Summary of calculated band gap, volume per atom and density in crystals of space group Cmcm

For 13 crystals of space group Cmcm, the table gives the band gap, volume per atom and density. These are calculated values, obtained with r2SCAN in VASP. The mean atomic mass is not a result of the calculations. It follows directly from the formula.

| crystal | band gap (eV) | volume per atom (Å³) | mean atomic mass (u) | density (g/cm³) |
|---|---|---|---|---|
| CoB | 0.0 | 7.6 | 34.9 | 7.585 |
| VPO4 | 0.6 | 10.8 | 24.3 | 3.755 |
| Sc3AlInN5 | 0.9 | 11.2 | 34.7 | 5.160 |
| BaWO4 | 2.5 | 14.2 | 64.2 | 7.494 |
| CoHSe2 | 0.0 | 16.4 | 54.5 | 5.507 |
| BaSO4 | 6.4 | 16.9 | 38.9 | 3.825 |
| VSe | 1.1 | 18.5 | 65.0 | 5.841 |
| SrGa3Pd | 0.0 | 20.1 | 80.6 | 6.649 |
| AgCl | 1.0 | 20.4 | 71.7 | 5.841 |
| Li2AgSb | 0.5 | 20.7 | 60.9 | 4.878 |
| K2PdAs2 | 0.9 | 28.3 | 66.9 | 3.928 |
| CsAuO | 1.8 | 30.8 | 115.3 | 6.215 |
| WS3 | 0.5 | 37.7 | 70.0 | 3.086 |

In this table, WS3 has the largest volume per atom, at 37.7 Å³, and CoB the smallest, at 7.6 Å³. The mean atomic mass and the volume per atom tend to move in the same direction here, so crystals with a higher mean atomic mass generally have a larger volume per atom. The trend does not hold for SrGa3Pd and K2PdAs2. With 80.6 u against 66.9 u, SrGa3Pd has the higher mean atomic mass, and still its volume per atom, at 20.1 Å³, is smaller than that of K2PdAs2, at 28.3 Å³. BaWO4 and BaSO4 also go against the tendency. The mean atomic mass of BaWO4 is higher (64.2 u against 38.9 u), but its volume per atom (14.2 Å³) is smaller than that of BaSO4 (16.9 Å³).